This report covers 6 point defects in crystals that contain iodine. Their distance to the site's neighbours and maximum gap near the Fermi level were obtained from LDA calculations carried out in CP2K 2026.2 and are given in the following table.

| crystal | crystal structure | defect | mean distance to neighbours (Å) | max. gap near the Fermi level (eV) |
|---|---|---|---|---|
| BiIO | P4/nmm | Sn-doped, cell of 24 atoms | 2.1949 | 0.56 |
| Cd2As3I | C2/c | 25% Se | 2.6559 | 0.59 |
| BiSeI | Pnma | S-doped, cell of 24 atoms | 2.7447 | 1.10 |
| Sb2SeSI2 | Pmc2_1 | Bi-doped, cell of 24 atoms | 2.9699 | 0.39 |
| SnPbI4 | R-3m | 25% Te | 2.9788 | 1.21 |
| RbPb2I5 | I4/mcm | 5% Se | 3.0881 | 1.58 |

In general, the larger the maximum gap near the Fermi level, the larger the distance to the site's neighbours, with some exceptions. The comparison of Cd2As3I with 25% Se with Bi-doped Sb2SeSI2 runs against this tendency. Although the maximum gap near the Fermi level of Cd2As3I with 25% Se is larger, at 0.59 eV compared with 0.39 eV, its distance to the site's neighbours of 2.6559 Å is smaller than the 2.9699 Å of Bi-doped Sb2SeSI2. The largest maximum gap near the Fermi level in the table belongs to RbPb2I5 with 5% Se (1.58 eV), the smallest to Bi-doped Sb2SeSI2 (0.39 eV).